**Computed formation energy, density and mean nearest-neighbour distance for crystals that contain germanium**

This table holds formation energy, density and mean nearest-neighbour distance for 9 crystals that contain germanium. The calculations used SevenNet-l3i5+D3(BJ) as implemented in SevenNet 0.13.0. Unlike the other columns, the mean atomic mass follows directly from the formula.

```
crystal	structure	mean atomic mass (u)	formation energy (eV/atom)	density (g/cm³)	mean nearest-neighbour distance (Å)
HfSi2GeO8	Imm2	36.27	-2.5643	6.35	1.81
Ti2GeO6	C222	29.37	-2.4926	2.58	1.78
SiGeO4	F-43m	27.45	-2.1285	2.40	1.63
SiGe2SnO8	P-1	35.00	-1.9177	5.96	1.85
Ge3SnO8	C2/m	38.72	-1.6920	6.27	1.92
GeO2	I4_1/amd	34.88	-1.6246	5.43	1.89
Cd4SiGeO8	P2/m	48.45	-1.5399	7.03	1.99
ZrSi4GeN8	Pm	27.73	-0.9887	3.88	1.76
Li2AlGaGe2	R3m	42.64	-0.3197	4.04	2.57
```

A higher mean atomic mass tends to go with a higher density. The trend fails for Li2AlGaGe2 and HfSi2GeO8. Li2AlGaGe2 has the higher mean atomic mass of the two, 42.64 u against 36.27 u. Still, its density is lower, at 4.04 g/cm³ against 6.35 g/cm³.

Li2AlGaGe2 is less dense than HfSi2GeO8 even with heavier atoms. Each atom takes up 17.5 Å³, against 9.5 Å³ in HfSi2GeO8. Density is the mean atomic mass over the volume per atom, so the extra room decides it. Of all crystals here, Cd4SiGeO8 has the highest density (7.03 g/cm³) and SiGeO4 the lowest density (2.40 g/cm³).